Here we turn to 8 crystals that contain rubidium, whose elastic constant C11, bulk modulus and minimum direct gap were calculated with LDA. All calculations were made in VASP 6.6.1, and the table below sets out the results.

```
crystal        structure  C11 (GPa)  bulk modulus (GPa)  minimum direct gap (eV)
RbYTe2              R-3m       60.5                33.5                      1.9
Rb3ICl2            P-6m2       23.5                18.5                      3.2
RbKSn2O3            R-3m       89.3                33.9                      0.8
Rb2PdC2            P-3m1       41.1                40.5                      1.5
Cs2RbTaSe8         I-42m       43.0                23.4                      0.7
RbKIBr               R3m       27.1                17.1                      3.7
Rb2Te       antifluorite       23.3                15.1                      2.1
Rb2TeCl6           Fm-3m       31.7                21.8                      2.5
```

The elastic constant C11 tends to follow the bulk modulus. Crystals whose bulk modulus is higher mostly show a higher elastic constant C11, though not in every case. The tendency does not hold for Rb2PdC2 and RbYTe2. Here the crystal with the higher bulk modulus, Rb2PdC2 (40.5 GPa against 33.5 GPa), has the lower elastic constant C11: 41.1 GPa against 60.5 GPa. The elastic constant C11 spans a range from 23.3 GPa for Rb2Te up to 89.3 GPa for RbKSn2O3. A similar bulk modulus does not mean a similar elastic constant C11, as RbYTe2 and RbKSn2O3 show. Their bulk modulus is 33.5 GPa and 33.9 GPa, their elastic constant C11 60.5 GPa and 89.3 GPa.